For 8 crystals that contain oxygen, the volume per atom, formation energy and minimum direct gap were calculated with N12 using VASP 6.6.1, and the results are collected below. Mean atomic masses follow directly from the formulas and are not calculation results.

| crystal | structure | mean atomic mass (u) | volume per atom (Å³) | formation energy (eV/atom) | minimum direct gap (eV) |
|---|---|---|---|---|---|
| Bi2SeO2 | I4/mmm | 105.79 | 18.29 | -1.01 | 1.382 |
| ScAuO2 | P6_3/mmc | 68.48 | 13.52 | -2.16 | 2.114 |
| Zr2GeSnO8 | I-4 | 41.81 | 10.79 | -2.55 | 3.826 |
| Zr2SiGeO8 | I-4 | 34.26 | 9.95 | -2.86 | 4.427 |
| Zr2TiGeO8 | I-4 | 35.91 | 10.40 | -2.91 | 3.422 |
| MgHfO3 | R3c | 50.16 | 11.00 | -3.17 | 5.555 |
| ZrO2 | rutile | 41.07 | 12.56 | -3.38 | 3.708 |
| ZrO2 | I4_1/amd | 41.07 | 14.03 | -3.42 | 4.268 |

In most cases, the larger the volume per atom, the higher the mean atomic mass. ZrO2 (I4_1/amd) runs against this trend: its volume per atom is larger than that of MgHfO3 (14.03 Å³ against 11.00 Å³), yet its mean atomic mass is lower (41.07 u against 50.16 u). These results do not establish that every crystal listed can be made. Some exist only as computed structures.